### Calculated transverse speed of sound, shear modulus, Poisson's ratio and volume per atom for crystals that contain tantalum

We calculated the transverse speed of sound, shear modulus, Poisson's ratio and volume per atom of 8 crystals that contain tantalum with PET-OMat-S. The calculations were run in UPET, and the results are collected in the table below.

| crystal | transverse speed of sound (km/s) | shear modulus (GPa) | Poisson's ratio | volume per atom (Å³) |
|---|---|---|---|---|
| Ta3Nb (Fm-3m) | 1.36 | 26.71 | 0.43 | 18.3 |
| TaVW2 (P2/m) | 2.08 | 67.08 | 0.37 | 16.0 |
| Ta6Si2Ge (P-62m) | 2.51 | 84.28 | 0.31 | 16.7 |
| TaRu6W (P4/mmm) | 3.13 | 135.65 | 0.29 | 14.6 |
| Ta2NbC3 (Immm) | 3.80 | 173.82 | 0.26 | 11.3 |
| TaNbN2 (Pmma) | 3.92 | 177.57 | 0.28 | 10.8 |
| TaVCN (P4/mmm) | 4.01 | 169.61 | 0.25 | 10.2 |
| TaNbN2 (P-3m1) | 4.03 | 184.65 | 0.25 | 11.0 |

Averaged over the 3 crystals that contain nitrogen, the Poisson's ratio is 0.26, compared with 0.33 for the rest. Broadly, the transverse speed of sound moves against the Poisson's ratio: a higher Poisson's ratio mostly goes with a lower transverse speed of sound. One exception is TaNbN2 (Pmma). Its Poisson's ratio is higher than that of Ta2NbC3 (0.28 against 0.26), yet its transverse speed of sound is higher (3.92 km/s against 3.80 km/s).